For 9 crystals that contain lead I computed mean nearest-neighbour distance and formation energy at the PBE level in VASP 6.6.1. The table gives the values.

| crystal | structure | mean nearest-neighbour distance (Å) | formation energy (eV/atom) |
|---|---|---|---|
| HgPb5Te6 | P-6m2 | 3.1514 | −0.269 |
| NbPb2BiO6 | Amm2 | 2.0700 | −1.684 |
| HgPbTeS | R3m | 2.8105 | −0.150 |
| SrAl2PbO6 | P4/mmm | 2.0656 | −2.202 |
| Sn2PbTe2Se | P2_1/m | 3.1056 | −0.373 |
| BaTiSnPbO6 | Aem2 | 2.0626 | −2.240 |
| Cs4PbBr6 | R-3c | 3.3121 | −1.680 |
| Pb2SeS | P3m1 | 2.9180 | −0.480 |
| Ti2SnPb3O9 | P4mm | 2.0379 | −2.015 |

- The largest mean nearest-neighbour distance in the table belongs to Cs4PbBr6 (3.3121 Å), the smallest to Ti2SnPb3O9 (2.0379 Å).
- As a rule, the mean nearest-neighbour distance is larger where the formation energy is higher, though not in every case.
- This does not hold for HgPbTeS and Cs4PbBr6. Although HgPbTeS has the higher formation energy (−0.150 eV/atom against −1.680 eV/atom), its mean nearest-neighbour distance of 2.8105 Å is smaller than that of Cs4PbBr6, 3.3121 Å.